Table of density, formation energy and mean nearest-neighbour distance, crystals that contain tungsten

Calculations with r2SCAN in VASP 6.6.1 gave the density, formation energy and mean nearest-neighbour distance shown here. The set covers 12 crystals that contain tungsten.

```
crystal      structure  density (g/cm³)  formation energy (eV/atom)  mean nearest-neighbour distance (Å)
Al7Rh3WMo         P312              7.4                     −0.3948                                 2.62
Zn6WMoN8            Pm              6.7                     −0.4183                                 1.93
TaWSi4            Cmme              9.5                     −0.3361                                 2.63
WSiC2           Pmc2_1              8.8                      0.3033                                 1.91
Pd5Pt3W4            C2             17.1                     −0.1787                                 2.72
W2Si3C5          I-4m2              7.4                      0.1239                                 1.92
Hf3WCN3           P4mm             14.1                     −1.3146                                 2.18
W3P2N            P-62c             13.2                     −0.0844                                 2.37
HfW2       cubic Laves             16.6                     −0.1755                                 2.84
VWB4              Pmma              9.3                     −0.3952                                 1.93
NbW2Mo            P4mm             14.2                     −0.0555                                 2.75
MnWB4           P2_1/m              8.9                     −0.2562                                 1.89
```

- Top of the range in formation energy: WSiC2, 0.3033 eV/atom. Bottom: Hf3WCN3, −1.3146 eV/atom.
- Sorting by formation energy does not sort the density in any clear way.
- Mean formation energy: −0.6058 eV/atom for the 3 crystals that contain nitrogen, −0.1516 eV/atom for the others.